The formation energy and volume per atom of crystals that contain germanium

The table lists the formation energy and volume per atom of 13 crystals that contain germanium, calculated with PBEsol in VASP 6.6.1. Mean atomic masses in the table follow from the formulas and are not outputs of the calculations.

\begin{tabular}{lrrrr}
\hline
crystal & structure & mean atomic mass (u) & formation energy (eV/atom) & volume per atom (Å³) \\
\hline
Ge4SnTe5 & Cm & 104.72 & -0.13 & 27.13 \\
Zn2GeSnP4 & I-4 & 55.75 & -0.19 & 20.99 \\
Ge3Sn2S5 & C2/m & 61.56 & -0.33 & 20.91 \\
Y3GeF5 & P-62m & 48.26 & -3.06 & 17.23 \\
Ir8Si7Ge & Cm & 112.94 & -0.68 & 14.23 \\
Co2SiGe3 & Pn-3m & 60.64 & -0.27 & 14.03 \\
NbW3Si6Ge2 & Cm & 79.85 & -0.38 & 14.00 \\
Si4GeSn2C5 & Cm & 40.20 & 0.38 & 13.43 \\
NiGe & P2\_13 & 65.66 & -0.24 & 12.65 \\
Fe6SiGe2 & P-62m & 56.49 & -0.23 & 11.74 \\
Ni6SiGe2 & P-6 & 58.39 & -0.44 & 11.27 \\
Si7GeC8 & P3m1 & 22.83 & -0.19 & 10.54 \\
BeCo2Ge & Heusler & 49.88 & -0.38 & 10.01 \\
\hline
\end{tabular}

The table shows no clear relation between the formation energy and the mean atomic mass. The formation energy is highest for Si4GeSn2C5, with 0.38 eV/atom, and lowest for Y3GeF5, with -3.06 eV/atom.